Tabulated minimum direct gaps for crystals that contain niobium

The following table gives the calculated minimum direct gaps of 11 crystals that contain niobium. The calculations were carried out with WC in Quantum ESPRESSO. Relaxation of the crystal structures had been carried out with r2SCAN before the present calculations were made. It should be borne in mind that the mean atomic mass is determined by the chemical formula alone and was not calculated.

| crystal | minimum direct gap (eV) | mean atomic mass (u) |
|---|---|---|
| NbBiO4 (Cmmm) | 1.4 | 61 |
| Ta3NbN4O4 (Cm) | 2.2 | 63 |
| TaNbO5 (C2/m) | 1.8 | 51 |
| TaNb2VO10 (Pm) | 1.8 | 41 |
| K2NbSbO6 (Amm2) | 1.7 | 39 |
| NbPb2SbO6 (Pmm2) | 1.2 | 73 |
| TaNbAl2O8 (P2) | 3.6 | 38 |
| Ta3NbO10 (P1) | 3.1 | 57 |
| LaNbPb2O6 (Pmm2) | 2.0 | 74 |
| ScNbPb2O6 (Amm2) | 2.8 | 65 |
| CsLaNb2O7 (P4/mmm) | 1.8 | 52 |

Within this set of crystals, the minimum direct gap shows no evident dependence on the mean atomic mass. The mean minimum direct gap is 2.5 eV among the 5 crystals that contain tantalum and 1.8 eV among the remaining ones.